Films with (100) faces: minimum direct gap, ionisation energy, electron affinity and surface energy

Here we list 10 films with (100) faces together with their minimum direct gap, ionisation energy, electron affinity and surface energy. The values are results of PBE calculations that we run in GPAW with local orbitals.

| crystal | crystal structure | film | minimum direct gap (eV) | ionisation energy (eV) | electron affinity (eV) | surface energy (J/m²) |
|---|---|---|---|---|---|---|
| SiO2(100) | rutile | 19.0 Å | 4.337 | 8.157 | 3.8 | 1.1 |
| ZrTiO4(100) | I-4m2 | 5.9 Å | 2.707 | 6.690 | 4.2 | 0.7 |
| SiGeN2O(100) | P2_1 | 9.7 Å | 2.960 | 6.595 | 3.8 | 1.6 |
| MgSiO3(100) | C2/m | 20.8 Å | 3.014 | 6.537 | 3.6 | 1.1 |
| ZrO2(100) | P4_2/nmc | 3.6 Å | 3.520 | 6.370 | 2.9 | 0.9 |
| ZrSiO4(100) | I-4m2 | 7.5 Å | 3.280 | 5.835 | 2.8 | 0.7 |
| Li3AgBrCl3(100) | I4mm | 10.3 Å | 3.282 | 5.685 | 3.1 | 0.2 |
| Ga5Sb4As(100) | Imm2 | 4.3 Å | 1.376 | 4.733 | 3.6 | 0.4 |
| Ga5Sb2As3(100) | C2 | 9.4 Å | 0.886 | 4.421 | 3.6 | 0.7 |
| LiBeP(100) | P4/nmm | 3.6 Å | 2.296 | 3.865 | 1.7 | 0.8 |

Of all crystals in the table, SiO2(100) has the highest ionisation energy (8.157 eV) and LiBeP(100) the lowest (3.865 eV). In most cases, a higher ionisation energy goes together with a larger electron affinity. One departure is seen for ZrO2(100), whose ionisation energy of 6.370 eV is higher than the 4.733 eV of Ga5Sb4As(100), while its electron affinity of 2.9 eV is smaller than the 3.6 eV of Ga5Sb4As(100). The tendency also fails for ZrSiO4(100) and Ga5Sb2As3(100). ZrSiO4(100) reaches a higher ionisation energy than Ga5Sb2As3(100), 5.835 eV against 4.421 eV, and still ends up with a smaller electron affinity: 2.8 eV compared with 3.6 eV. A mean ionisation energy of 6.697 eV holds for the 6 crystals that contain oxygen, against 4.676 eV for the remaining ones.